This entry collects defect formation energy and maximum shift of a host atom of 11 point defects in crystals that contain aluminium. We calculated everything with r2SCAN, using the unnamed code.

| crystal | crystal structure | defect | defect formation energy (eV) | max. shift of a host atom (Å) |
|---|---|---|---|---|
| Al3AsP2 | P3m1 | As vacancy, cell of 23 atoms | 4.4 | 0.269 |
| Al3Ga4As7 | R3m | As vacancy (site 6 of 7), cell of 55 atoms | 4.3 | 0.455 |
| Al6SbAs5 | P3m1 | As vacancy (site 2 of 5), cell of 47 atoms | 4.3 | 0.431 |
| AlGa7As8 | Pm | As vacancy (site 6 of 6), cell of 31 atoms | 3.8 | 0.728 |
| Al4CdP4Se | R3m | Al interstitial, cell of 41 atoms | 3.7 | 0.278 |
| Y2Al4FeGe2 | I4/mmm | Y vacancy, cell of 35 atoms | 3.7 | 0.112 |
| GaAlP2 | I-42d | P-on-Ga antisite, cell of 32 atoms | 3.0 | 0.043 |
| AlGa2In5Sb8 | Amm2 | Ga-on-Sb antisite (next to 2 Ga and 2 In), cell of 32 atoms | 1.4 | 0.216 |
| Al2NiPt | I4/mmm | Ni-on-Al antisite (site 2 of 2), cell of 32 atoms | 1.4 | 0.047 |
| ThLuAl6 | P-6m2 | C interstitial, cell of 25 atoms | 1.0 | 0.045 |
| AlCu | C2/m | Al-on-Cu antisite (site 1 of 3), cell of 30 atoms | 0.5 | 0.131 |

The maximum shift of a host atom runs from 0.043 Å for the P-on-Ga antisite in GaAlP2 up to 0.728 Å for the As vacancy in AlGa7As8. In most cases the crystal with the larger maximum shift of a host atom also has the higher defect formation energy. Not every pair follows it. For the Al-on-Cu antisite in AlCu the maximum shift of a host atom is 0.131 Å and for the P-on-Ga antisite in GaAlP2 it is 0.043 Å, but the defect formation energy of the Al-on-Cu antisite in AlCu (0.5 eV) is lower than that of the P-on-Ga antisite in GaAlP2 (3.0 eV). Among the crystals, 4 contain arsenic. Their mean maximum shift of a host atom is 0.471 Å, against 0.125 Å for the remaining ones.

All defects here are neutral. Their energies refer to atoms exchanged with the pure elements.